# Calculated Fermi velocity and volume per atom for crystals that contain copper

I ran PBEsol calculations in GPAW for 16 crystals that contain copper, and the table collects their Fermi velocity and volume per atom.

| crystal | structure | mean Fermi velocity (×10⁵ m/s) | volume per atom (Å³) |
|---|---|---|---|
| CuAg2Sn | P3m1 | 9.4 | 17.499 |
| Cu3Bi | Fm-3m | 7.8 | 15.660 |
| InCuTeS | R3m | 3.5 | 25.338 |
| Cu2Pd | P-3m1 | 7.2 | 12.669 |
| AlCuIr | Pmmm | 7.9 | 15.808 |
| GaCu3 | Pmmm | 9.9 | 12.267 |
| Ni2CuW | Heusler | 2.5 | 11.923 |
| AlCu | P4/nmm | 8.8 | 13.366 |
| CuAsS2 | P-4m2 | 6.0 | 18.876 |
| AlCuAg2 | Cm | 10.4 | 14.875 |
| Al2CuPd | P-3m1 | 8.4 | 15.777 |
| CuAuSnSb | P3m1 | 8.0 | 20.731 |
| Al3Cu | P-3m1 | 10.1 | 14.829 |
| CoCuPt2 | P2/m | 2.9 | 13.325 |
| NiCu3 | Pmmm | 5.1 | 11.124 |
| TiCu | Pmma | 2.7 | 13.730 |

Between Fermi velocity and volume per atom there is no clear pattern in this table. The largest volume per atom in the table belongs to InCuTeS (25.338 Å³), the smallest to NiCu3 (11.124 Å³).